Density of states near the Fermi level, mean nearest-neighbour distance, work function and surface energy of films with (001) faces

This table lists the density of states near the Fermi level, mean nearest-neighbour distance, work function and surface energy of 9 films with (001) faces. The values were calculated with r2SCAN in VASP.

```
crystal,crystal structure,film,DOS within 0.2 eV of the Fermi level (states/eV per atom),mean nearest-neighbour distance (Å),work function (eV),surface energy (J/m²)
MgZn2(001),C2/c,9.6 Å,0.27,2.732,3.82,0.5
Nb3CN2(001),Immm,18.8 Å,0.41,2.148,3.22,2.0
WMo(001),Imma,17.8 Å,0.57,2.701,4.73,3.2
Ti2AlCu(001),P2_1/m,22.5 Å,1.00,2.626,4.12,2.5
PtSn4(001),Ccce,9.6 Å,0.51,2.685,4.39,0.6
Mo(001),bcc,11.0 Å,0.90,2.670,3.83,3.5
HfGe2(001),Cmcm,5.6 Å,0.49,2.628,4.30,1.4
Al(001),fcc,12.0 Å,0.39,2.811,4.32,1.1
Al5Ni(001),P2/m,6.6 Å,0.46,2.648,4.13,1.0
```

Most crystals with a higher density of states near the Fermi level also show a higher surface energy. This does not have to hold for every pair. The trend does not hold for PtSn4(001) and Nb3CN2(001). PtSn4(001) has a density of states near the Fermi level of 0.51 states/eV per atom, while Nb3CN2(001) has 0.41 states/eV per atom. However, PtSn4(001) has a surface energy of 0.6 J/m², which is lower than the 2.0 J/m² of Nb3CN2(001).